## Films with (100) faces: ionisation energy and minimum direct gap

Below are 8 films with (100) faces with their ionisation energy and minimum direct gap. Each value was computed in VASP at the SCAN level. Geometry relaxation was done separately, using PBEsol.

```
crystal          crystal structure    film  ionisation energy (eV)  minimum direct gap (eV)
Mg4ZnO5(100)                  C2/m   8.6 Å                     4.5                      0.4
AlIn2Cu3O6(100)               C2/m  14.1 Å                     5.9                      0.4
Al2Ga2InP5(100)               Imm2   5.9 Å                     5.4                      0.9
NbNO(100)                   I4_1md   5.9 Å                     6.5                      1.6
LiBeAs(100)                 P4/nmm  11.2 Å                     4.3                      2.0
GaPO4(100)                     I-4   9.9 Å                     8.9                      3.7
RbGeCl3(100)                P2_1/m   5.5 Å                     6.6                      4.3
SiO2(100)                 P4_12_12   5.0 Å                     9.0                      6.4
```

A larger minimum direct gap usually goes with a higher ionisation energy in this table. The trend fails for LiBeAs(100) against AlIn2Cu3O6(100). Minimum direct gap: 2.0 eV and 0.4 eV. Ionisation energy: 4.3 eV and 5.9 eV. The ionisation energy of LiBeAs(100) is lower despite the larger minimum direct gap.